## Table of point defects in crystals that contain strontium with their computed distance to the site's neighbours and change in volume per atom

The table below lists 12 point defects in crystals that contain strontium with their distance to the site's neighbours and change in volume per atom. All of these values come from LDA calculations run in Quantum ESPRESSO 7.5.

```
crystal     crystal structure                      defect  mean distance to neighbours (Å)  change in volume (%)
Sr2MnO4                I4/mmm  Cr-doped, cell of 28 atoms                            1.883                 0.347
SrTiO3                 I4/mcm                     4.17% N                            1.930                 0.549
Sr2CuO4                I4/mmm  Zn-doped, cell of 35 atoms                            1.954                 0.805
BaSrNb2O6              P4/mmm                     16.7% F                            2.035                 2.129
Sr2HfRuO6                I4/m                     4.17% F                            2.091                 0.555
SrNbO3                 P4/mbm   F-doped, cell of 30 atoms                            2.132                 0.659
BaSrCuBrO2                R3m  La-doped, cell of 24 atoms                            2.226                −1.962
SrSnO3                   Imma                     16.7% S                            2.461                12.230
Sr3Ca2O5                 C2/m  Ba-doped, cell of 30 atoms                            2.606                 1.881
SrAl4                  I4/mmm                    12.5% Ge                            2.611                −0.806
SrO                 rock salt   P-doped, cell of 32 atoms                            2.749                 4.325
Sr4Bi3                  I-43d                    16.7% Ge                            3.371                −2.277
```

Sorting by change in volume per atom tells you little about the distance to the site's neighbours. The two don't follow each other in any obvious way in this set. The change in volume per atom is largest for SrSnO3 with 16.7% S (12.230 %) and smallest for Sr4Bi3 with 16.7% Ge (−2.277 %).